**Mean nearest-neighbour distance and work function computed for films with (010) faces**

The data set contains 13 films with (010) faces. For each, the mean nearest-neighbour distance and work function were calculated with PBEsol, using GPAW 26.7.0.

| crystal | crystal structure | film | mean nearest-neighbour distance (Å) | work function (eV) |
|---|---|---|---|---|
| Si2GeC(010) | Cm | 5.2 Å | 2.011 | 4.67 |
| Ag2PdSn(010) | P2_1/m | 7.0 Å | 2.766 | 4.69 |
| TaW2Si4Ge2(010) | Cm | 6.9 Å | 2.562 | 4.35 |
| PtGe2(010) | Pnnm | 9.3 Å | 2.476 | 4.71 |
| NbMn(010) | Cmmm | 11.1 Å | 2.535 | 4.53 |
| PdGe(010) | Pnma | 8.9 Å | 2.455 | 4.65 |
| WMoSi4(010) | Cmmm | 3.9 Å | 2.493 | 4.46 |
| TaNbP2(010) | Pmm2 | 11.6 Å | 2.472 | 4.76 |
| Rb2Pd3Se4(010) | Fddd | 11.1 Å | 2.645 | 4.19 |
| TiAl2(010) | Cmmm | 18.1 Å | 2.712 | 4.33 |
| SnPb5Se6(010) | C2/m | 19.3 Å | 2.925 | 4.18 |
| TiNbSi4(010) | Amm2 | 5.3 Å | 2.489 | 4.60 |
| Ba3Al2Si2(010) | Immm | 12.5 Å | 2.896 | 3.08 |

TaNbP2(010) shows the largest work function in the set, 4.76 eV, while Ba3Al2Si2(010) shows the smallest, 3.08 eV. Crystals with a larger mean nearest-neighbour distance tend to have a smaller work function, although the relation is not strict. Ag2PdSn(010) and WMoSi4(010) run against the tendency: with a mean nearest-neighbour distance of 2.766 Å against 2.493 Å, Ag2PdSn(010) has the larger mean nearest-neighbour distance, whereas its work function, 4.69 eV against 4.46 eV, is larger. A similar mean nearest-neighbour distance does not imply a similar work function: SnPb5Se6(010) (2.925 Å, 4.18 eV) and Ba3Al2Si2(010) (2.896 Å, 3.08 eV) are an example.